Each row of the table is one of 6 films that contain oxygen, and the columns give its minimum direct gap, electron affinity and ionisation energy. The numbers were calculated in VASP 6.6.1 with PBEsol+D3(BJ). The structures used here are not relaxed with the same method. They were relaxed earlier with r2SCAN.

<table>
<tr><th>crystal</th><th>crystal structure</th><th>film</th><th>minimum direct gap (eV)</th><th>electron affinity (eV)</th><th>ionisation energy (eV)</th></tr>
<tr><td>CaLaAlO4(100)</td><td>I4mm</td><td>9.3 Å</td><td>2.771</td><td>1.7</td><td>4.413</td></tr>
<tr><td>SnSiO4(010)</td><td>Cmmm</td><td>12.9 Å</td><td>1.663</td><td>5.7</td><td>7.288</td></tr>
<tr><td>CaSb2O6(11-20)</td><td>P-31m</td><td>10.6 Å</td><td>1.920</td><td>5.2</td><td>7.169</td></tr>
<tr><td>La2SO2(10-11)</td><td>P-3m1</td><td>6.2 Å</td><td>3.121</td><td>1.8</td><td>4.831</td></tr>
<tr><td>MgZnO2(010)</td><td>Pmc2_1</td><td>22.4 Å</td><td>1.617</td><td>3.4</td><td>5.038</td></tr>
<tr><td>LaSO(110)</td><td>Cmce</td><td>8.0 Å</td><td>2.033</td><td>1.9</td><td>3.818</td></tr>
</table>

The minimum direct gap and the electron affinity mostly move in opposite directions: a larger minimum direct gap usually comes with a smaller electron affinity. SnSiO4(010) and MgZnO2(010) are an example where the tendency fails: the minimum direct gap of SnSiO4(010) is larger (1.663 eV against 1.617 eV), and still its electron affinity, 5.7 eV, is larger than the 3.4 eV found for MgZnO2(010).